For this table we calculated the band gap and ionisation energy of 9 films that contain gallium, using LDA as implemented in GPAW 26.7.0. The structures used here were relaxed beforehand with r2SCAN.

\begin{tabular}{lrrrr}
\hline
crystal & crystal structure & film & band gap (eV) & ionisation energy (eV) \\
\hline
GaIn2SbAs2(010) & Imm2 & 6.4 Å & 0.3 & 4.695 \\
Ga5As4P(100) & Imm2 & 6.0 Å & 0.3 & 5.324 \\
AlGa2As3(100) & Imm2 & 6.0 Å & 0.3 & 5.373 \\
GaAs(001) & Pa-3 & 10.6 Å & 0.6 & 4.923 \\
GaTlSe2(100) & I4/mcm & 11.9 Å & 0.6 & 5.945 \\
GaAlAs2(100) & Pmn2\_1 & 8.0 Å & 1.1 & 5.381 \\
Ga4InP5(010) & Cm & 7.8 Å & 1.2 & 5.535 \\
Ga2O3(0001) & R-3c & 4.5 Å & 2.3 & 6.412 \\
AgGaS2(110) & I-42d & 4.1 Å & 2.4 & 6.521 \\
\hline
\end{tabular}

As a rule of thumb for this set, the higher the ionisation energy, the larger the band gap, with some exceptions. An example that goes the other way: the ionisation energy of AlGa2As3(100) (5.373 eV) is higher than that of GaAs(001) (4.923 eV), and still AlGa2As3(100) has a smaller band gap, 0.3 eV compared with 0.6 eV. If you split the table, the 5 crystals that contain arsenic come to a mean band gap of 0.5 eV, compared with 1.6 eV for the rest.